### Computed density of states near the Fermi level and distance to the site's neighbours for a set of point defects in crystals that contain silicon

For 10 point defects in crystals that contain silicon, the table gives the density of states near the Fermi level and distance to the site's neighbours as calculated with HSE12. The calculations were run in the unnamed plane-wave code.

| crystal | crystal structure | defect | DOS within 0.4 eV of the Fermi level (states/eV per atom) | mean distance to neighbours (Å) |
|---|---|---|---|---|
| BaSi2 | P6/mmm | K-doped, cell of 36 atoms | 0.41 | 3.505 |
| Hf3Si2 | P4/mbm | Sb-doped, cell of 30 atoms | 0.43 | 2.838 |
| NiSi | P2_13 | Bi-doped, cell of 32 atoms | 0.20 | 2.810 |
| Zr5Si3 | P6_3/mcm | Ta-doped, cell of 32 atoms | 0.34 | 2.763 |
| TiTa2Si2 | P4/mbm | Sb-doped, cell of 30 atoms | 0.28 | 2.706 |
| TiCoSi | P-62m | Ni-doped, cell of 27 atoms | 0.26 | 2.610 |
| RuSi | CsCl type | Sb-doped, cell of 32 atoms | 0.11 | 2.588 |
| WSi2 | I4/mmm | Fe-doped, cell of 27 atoms | 0.06 | 2.582 |
| Hf2Ni2Si3 | Cmcm | As-doped, cell of 28 atoms | 0.25 | 2.391 |
| AlCo2Si2 | P-3m1 | Zn-doped, cell of 45 atoms | 0.23 | 2.373 |

The distance to the site's neighbours mostly follows the density of states near the Fermi level, so that a higher density of states near the Fermi level tends to come with a larger distance to the site's neighbours. Bi-doped NiSi and Ni-doped TiCoSi are one counterexample. The density of states near the Fermi level of Ni-doped TiCoSi (0.26 states/eV per atom) is higher than that of Bi-doped NiSi (0.20 states/eV per atom), but the distance to the site's neighbours of Ni-doped TiCoSi (2.610 Å) is smaller than that of Bi-doped NiSi (2.810 Å). Of the crystals in the table, K-doped BaSi2 has the largest distance to the site's neighbours, at 3.505 Å, and Zn-doped AlCo2Si2 has the smallest, at 2.373 Å.